### Band gaps of crystals that contain fluorine

This table covers band gaps for 10 crystals that contain fluorine. The numbers come from calculations. They were run in VASP with PBE+U. The structures came from an earlier relaxation. That relaxation used PBEsol. One column is not computed: the mean atomic mass. It is taken from the formula.

```
crystal,band gap (eV),mean atomic mass (u)
HfCuF6 (P-1),0.0,45
MnTlF4 (P-43m),0.0,56
Mn3CuF8 (P2/m),0.2,32
CdF2 (rutile),2.9,50
MnF2 (rutile),3.8,31
RbMnF3 (cubic perovskite),4.6,39
NiF2 (rutile),5.4,32
Rb2MgZnF6 (P4/mmm),5.5,37
Ca3ZnF8 (Cmmm),6.3,28
MgF2 (rutile),7.0,21
```

There is an inverse trend here. Where the mean atomic mass is higher, the band gap is mostly smaller. Rb2MgZnF6 and MnF2 break this trend. Rb2MgZnF6 has the higher mean atomic mass of the two, 37 u against 31 u. Yet its band gap is larger: 5.5 eV against 3.8 eV. Averages help here. The 4 crystals that contain manganese reach a mean band gap of 2.1 eV. The rest give a mean of 4.5 eV.